Crystals of three elements: calculated volume per atom and minimum direct gap

The values in the table were obtained from SCAN+rVV10 calculations in VASP and cover the volume per atom and minimum direct gap of 10 crystals of three elements. The column for mean atomic mass was filled in from the formulas, not from the calculations.

<table>
<tr><th>crystal</th><th>structure</th><th>volume per atom (Å³)</th><th>minimum direct gap (eV)</th><th>mean atomic mass (u)</th></tr>
<tr><td>BiFeO3</td><td>R3c</td><td>12.2</td><td>1.813</td><td>62.56</td></tr>
<tr><td>In2Ge2O7</td><td>C2/m</td><td>12.9</td><td>2.632</td><td>44.26</td></tr>
<tr><td>Be2SeS</td><td>P-4m2</td><td>15.6</td><td>3.152</td><td>32.26</td></tr>
<tr><td>Ba4MgO5</td><td>I4/m</td><td>18.4</td><td>2.611</td><td>65.36</td></tr>
<tr><td>AlSiP</td><td>P3m1</td><td>20.3</td><td>2.301</td><td>28.68</td></tr>
<tr><td>AgGaS2</td><td>I-42d</td><td>21.2</td><td>1.451</td><td>60.43</td></tr>
<tr><td>Zn3CdSe4</td><td>P-4m2</td><td>23.8</td><td>1.467</td><td>78.05</td></tr>
<tr><td>HgSnS2</td><td>P3m1</td><td>26.9</td><td>1.149</td><td>95.86</td></tr>
<tr><td>Al2GaSb3</td><td>Imm2</td><td>29.0</td><td>1.148</td><td>81.49</td></tr>
<tr><td>ZnCd2Te3</td><td>Imm2</td><td>32.1</td><td>1.105</td><td>112.17</td></tr>
</table>

The minimum direct gap and the volume per atom mostly ran in opposite directions: crystals with a larger minimum direct gap generally showed a smaller volume per atom. Comparing Be2SeS with BiFeO3 went against the tendency: the minimum direct gap of Be2SeS was larger (3.152 eV against 1.813 eV), yet its volume per atom was larger (15.6 Å³ against 12.2 Å³). The minimum direct gap ranged from 1.105 eV for ZnCd2Te3 to 3.152 eV for Be2SeS, so these two crystals had the smallest and the largest minimum direct gap in the set.